The table lists change in volume per atom and substitution energy for 10 tungsten-doped crystals. All values were calculated with PBEsol in the unnamed code.

```
crystal	crystal structure	defect	change in volume (%)	substitution energy (eV)
TiPt3	Cu3Au type	W-doped, cell of 32 atoms	0.311	3.368
PbS	rock salt	W-doped, cell of 32 atoms	-2.386	3.224
TiTaSi4	Amm2	W-doped, cell of 30 atoms	0.293	2.106
NbB2	P6/mmm	W-doped, cell of 54 atoms	-0.308	1.904
Ba2Nb5O9	P4/mmm	W-doped, cell of 32 atoms	-0.656	1.867
ScV2AgO7	C2	W-doped, cell of 33 atoms	0.473	1.812
TaVC2	R-3m	W-doped, cell of 28 atoms	-0.526	1.480
Zr5Al2C3	R-3m	W-doped, cell of 30 atoms	-2.290	0.880
V3Co	Pm-3n	W-doped, cell of 32 atoms	0.867	0.444
TaMo	Cmmm	W-doped, cell of 32 atoms	-0.337	-0.042
```

There is no clear link between substitution energy and change in volume per atom here. The substitution energy of W-doped TiPt3 is 3.368 eV, the highest here. The substitution energy of W-doped TaMo is −0.042 eV, the lowest here. The energies listed assume neutral defects and the pure elements as the source and sink of atoms.